### Young's modulus, Debye temperature and lattice parameter c across a set of crystals of space group P-42m that contain arsenic

The table lists Young's modulus, Debye temperature and lattice parameter c for 9 crystals of space group P-42m that contain arsenic, all calculated with PET-MAD-S 1.6 in UPET 0.3.1.

| crystal | Young's modulus (GPa) | elastic Debye temperature (K) | c (Å) |
|---|---|---|---|
| B4Sb2AsP | 247.5 | 586.82 | 4.9899 |
| AlGaB2As4 | 160.3 | 466.28 | 5.3944 |
| Al2GaBAs4 | 130.4 | 418.78 | 5.4803 |
| In4AsPN2 | 92.1 | 293.73 | 5.5374 |
| In4AsP2N | 77.9 | 271.58 | 5.6967 |
| Ga4Sb2AsP | 90.4 | 298.38 | 5.8863 |
| Al4Sb2AsP | 86.4 | 340.91 | 5.9245 |
| In4SbAsP2 | 65.9 | 239.34 | 6.1282 |
| In4SbAs2P | 62.0 | 226.17 | 6.1431 |

The Young's modulus is highest for B4Sb2AsP (247.5 GPa) and lowest for In4SbAs2P (62.0 GPa). In most cases, the lattice parameter c is smaller where the Young's modulus is higher. Compare Ga4Sb2AsP with In4AsP2N: Ga4Sb2AsP has the higher Young's modulus, 90.4 GPa against 77.9 GPa, and still its lattice parameter c (5.8863 Å) is larger than that of In4AsP2N (5.6967 Å). In the series B4Sb2AsP 247.5 GPa, Al4Sb2AsP 86.4 GPa, Ga4Sb2AsP 90.4 GPa, one element is replaced by the next one down its group each time, and the Young's modulus does not change in one direction throughout. The 3 crystals that contain boron have a mean Young's modulus of 179.4 GPa, the others one of 79.1 GPa.